Table of maximum atomic spin moment and degree of spin polarisation near the Fermi level for crystals of space group Pmm2

The table holds the maximum atomic spin moment and degree of spin polarisation near the Fermi level of 9 crystals of space group Pmm2. All values are my own calculations with PBEsol, run in GPAW. The geometries come from an earlier relaxation with PBE.

```
crystal    max. spin moment of an atom (μB)  degree of spin polarisation (%)
TaFePb2O6                               3.6                            56.43
MnAuIr2                                 3.3                             1.38
MnCo2Au                                 3.3                            63.30
Fe3NiPdPt                               2.9                            47.23
FeCo3                                   2.5                            64.80
AlCo                                    1.2                            44.42
FeCoNi2B4                               1.1                             0.37
KTiTeO                                  0.8                            82.85
Al4Co2WMo                               0.8                             6.26
```

There is no clear tendency linking the maximum atomic spin moment to the degree of spin polarisation near the Fermi level among these crystals.